## Maximum atomic spin moment and gap between filled and empty levels: calculated values for point defects in crystals that contain indium

Below are the maximum atomic spin moment and gap between filled and empty levels of 7 point defects in crystals that contain indium. Each value was computed with HSE06 in VASP 6.6.1. The structures were not relaxed with the method used here but were obtained earlier with r2SCAN.

```
crystal  crystal structure                                      defect  max. spin moment of an atom (μB)  gap between filled and empty levels (eV)
GaInN2               I-42d                  Cd-doped, cell of 32 atoms                             0.182                                     0.000
Ga3InN4               P3m1  Ga vacancy (site 3 of 3), cell of 31 atoms                             0.581                                     0.975
InCuO2                R-3m                   P-doped, cell of 28 atoms                             0.223                                     0.000
InCuSe2              I-42d                                      10% Ni                             0.932                                     0.554
InS                      –                              12.5% P, sheet                             0.277                                     0.799
AlInP2               P-4m2  P vacancy (next to 4 Al), cell of 31 atoms                             0.051                                     0.000
In2O3                 R-3c                  Be-doped, cell of 30 atoms                             0.292                                     0.000
```

Sorted by gap between filled and empty levels, the crystals fall roughly into the same order by maximum atomic spin moment. A larger gap between filled and empty levels usually comes with a larger maximum atomic spin moment. The Ga vacancy in Ga3InN4 and InCuSe2 with 10% Ni run against this tendency. Although the gap between filled and empty levels of the Ga vacancy in Ga3InN4 is larger, 0.975 eV as against 0.554 eV, its maximum atomic spin moment (0.581 μB) is smaller than that of InCuSe2 with 10% Ni (0.932 μB).